## Films that contain aluminium: calculated ionisation energy, band gap and electron affinity

The table lists the ionisation energy, band gap and electron affinity of 17 films that contain aluminium. We calculate all values with PBE in VASP 6.6.1. Before computing these values, we optimize the structures with PBEsol.

| crystal | crystal structure | film | ionisation energy (eV) | band gap (eV) | electron affinity (eV) |
|---|---|---|---|---|---|
| ScZnAlO4(11-20) | R3m | 6.5 Å | 5.359 | 2.62 | 2.7 |
| GaAlN2(010) | Pmc2_1 | 16.3 Å | 5.814 | 2.35 | 3.5 |
| Li2AlGaO4(010) | C2/m | 4.3 Å | 5.315 | 2.03 | 3.3 |
| AlInP2(11-20) | R3m | 4.0 Å | 5.713 | 2.02 | 3.7 |
| Sc2AlGa3N6(10-10) | P31m | 14.8 Å | 4.185 | 2.01 | 2.2 |
| ScAlGaN3(11-20) | P3m1 | 9.7 Å | 4.545 | 1.94 | 2.6 |
| Al2GaInN4(010) | Cm | 8.1 Å | 5.452 | 1.46 | 4.0 |
| Al5As2P3(100) | Imm2 | 7.9 Å | 5.600 | 1.31 | 4.3 |
| AlGa2AsP2(010) | Cm | 7.8 Å | 5.342 | 1.17 | 4.2 |
| Al4GaAs5(100) | Imm2 | 8.0 Å | 5.279 | 1.13 | 4.1 |
| AlGaInAs3(11-20) | P3m1 | 8.2 Å | 5.065 | 1.09 | 4.0 |
| Al2GaAs3(100) | Imm2 | 8.0 Å | 5.226 | 1.07 | 4.2 |
| GaAlAs2(11-20) | R3m | 8.0 Å | 5.160 | 1.04 | 4.1 |
| AlInSe3(11-20) | R3c | 13.3 Å | 5.894 | 0.89 | 5.0 |
| AlSb(110) | zinc blende | 13.1 Å | 4.817 | 0.62 | 4.2 |
| AlIn2Sb2P(010) | Imm2 | 4.4 Å | 4.520 | 0.60 | 3.9 |
| AlGa2As3(010) | Imm2 | 6.0 Å | 5.189 | 0.24 | 4.9 |

A larger electron affinity mostly goes with a smaller band gap in this set. Al5As2P3(100) and AlIn2Sb2P(010) illustrate a departure: the electron affinity is 4.3 eV for Al5As2P3(100) and 3.9 eV for AlIn2Sb2P(010), but the band gap of Al5As2P3(100) (1.31 eV) is larger than that of AlIn2Sb2P(010) (0.60 eV). For the 3 entries that contain scandium, the average electron affinity comes to 2.5 eV, while the remaining entries average 4.1 eV. Of all entries, AlInSe3(11-20) shows the largest electron affinity, at 5.0 eV, while Sc2AlGa3N6(10-10) shows the smallest electron affinity, at 2.2 eV.